Results for crystals that contain cobalt: volume per atom and formation energy

We calculate the volume per atom and formation energy of 15 crystals that contain cobalt with PET-OMat-S in UPET, and the table below gives the results.

| crystal | structure | volume per atom (Å³) | formation energy (eV/atom) |
|---|---|---|---|
| MnFe3Co2 | P-3m1 | 11.223 | 0.026 |
| Co5Ru | C2/m | 11.441 | 0.109 |
| CoRu | R-3m | 12.419 | 0.195 |
| AlInCo2Cu2 | P-6m2 | 13.469 | 0.037 |
| LaGdCo4 | F-43m | 15.709 | -0.068 |
| CoRu5 | P-6m2 | 13.330 | 0.056 |
| Mn2Co2N | P4/mmm | 10.661 | -0.108 |
| Fe2Co3Ni2Pt | Pmmm | 11.698 | -0.089 |
| ScNbMnCo | P4mm | 14.933 | -0.164 |
| AlCo | P2_13 | 12.123 | -0.419 |
| CaCo2S4 | spinel | 18.495 | -0.691 |
| Co2Ni5 | Immm | 10.772 | -0.003 |
| V2Co4SiGe3 | Amm2 | 13.444 | -0.078 |
| In2Co2Au | P3m1 | 17.331 | 0.090 |
| Co3Cu | I4/mmm | 11.098 | 0.114 |

Mn2Co2N gives the smallest volume per atom we find in this table, 10.661 Å³, while CaCo2S4 gives the largest volume per atom, 18.495 Å³. For these crystals, the formation energy tells us little about the volume per atom: the two show no clear relation.